## Calculated defect formation energy, outward shift of the neighbours and maximum shift of a host atom for point defects in crystals that contain rhodium

The defect formation energy, outward shift of the neighbours and maximum shift of a host atom of 9 point defects in crystals that contain rhodium follow. They were calculated with VASP, using PBEsol.

\begin{tabular}{lrrrrr}
\hline
crystal & crystal structure & defect & defect formation energy (eV) & mean outward shift of neighbours (Å) & max. shift of a host atom (Å) \\
\hline
CaRh2B2 & Fddd & Ca-on-Rh antisite, cell of 30 atoms & 4.4 & 0.30 & 0.7 \\
Rh3Pb2Se2 & R-3m & Rh-on-Pb antisite (6-fold site), cell of 28 atoms & 2.3 & 0.18 & 0.3 \\
LiAl2Rh & Heusler & Al-on-Rh antisite, cell of 32 atoms & 2.1 & 0.10 & 0.1 \\
RbKRhF6 & F-43m & Rb vacancy, cell of 35 atoms & 5.1 & 0.06 & 0.1 \\
CuRh2Se4 & spinel & Rh-on-Se antisite, cell of 28 atoms & 3.2 & 0.06 & 0.1 \\
Cd2Rh & P4/mmm & Cd-on-Rh antisite, −0.8\% biaxial strain in the (001) plane, cell of 24 atoms & 0.4 & 0.05 & 0.1 \\
PtRh & R-3m & Pt-on-Rh antisite, cell of 32 atoms & 0.0 & 0.02 & 0.0 \\
Al2RhIr & P4/mmm & Al vacancy, cell of 31 atoms & 2.4 & 0.01 & 0.1 \\
NaRhO2 & R-3m & O vacancy, cell of 27 atoms & 3.0 & -0.08 & 0.1 \\
\hline
\end{tabular}

The outward shift of the neighbours is largest for the Ca-on-Rh antisite in CaRh2B2, 0.30 Å, and smallest for the O vacancy in NaRhO2, -0.08 Å. There is a positive tendency. Where the outward shift of the neighbours is larger, the maximum shift of a host atom is mostly larger too. An exception: the Pt-on-Rh antisite in PtRh has a larger outward shift of the neighbours than the O vacancy in NaRhO2 (0.02 Å against -0.08 Å). Its maximum shift of a host atom is smaller all the same (0.0 Å against 0.1 Å).

Defect energies here are for neutral defects. Atoms are exchanged with the pure elements.